Computed densities, crystals that contain carbon

The table below gives calculated densities for 10 crystals that contain carbon, obtained with PW91 as implemented in GPAW 26.7.0. Please note that the mean atomic mass is fixed by the formula alone and is not one of the calculated quantities.

| crystal | density (g/cm³) | mean atomic mass (u) |
|---|---|---|
| Si2CO6 (C222) | 2.548 | 18.2 |
| SiC (Pmma) | 3.062 | 20.0 |
| Li2Be2TeC (P4mm) | 3.584 | 28.6 |
| NbSiC2 (P6_3mc) | 4.843 | 36.3 |
| Si4Ge3C (P-43m) | 3.827 | 42.8 |
| ZrC (NiAs type) | 6.608 | 51.6 |
| MoC (rock salt) | 8.610 | 54.0 |
| TaVC2 (P4/mmm) | 10.317 | 64.0 |
| ReC2 (P6_3/mmc) | 11.966 | 70.1 |
| HfC (rock salt) | 12.530 | 95.3 |

HfC has the highest density of all entries, at 12.530 g/cm³. At the other end is Si2CO6, with 2.548 g/cm³. On the whole, mean atomic mass and density rise together: where the mean atomic mass is higher, the density tends to be higher as well. One counter-example is Si4Ge3C, whose mean atomic mass of 42.8 u is higher than the 36.3 u of NbSiC2. Even so, its density is lower, at 3.827 g/cm³ compared with 4.843 g/cm³. A larger volume per atom explains why Si4Ge3C is less dense than NbSiC2 despite its heavier atoms. The values are 18.560 Å³ for Si4Ge3C and 12.429 Å³ for NbSiC2. Taking only the 4 crystals that contain silicon, the mean density comes to 3.570 g/cm³. The other crystals give a mean of 8.936 g/cm³.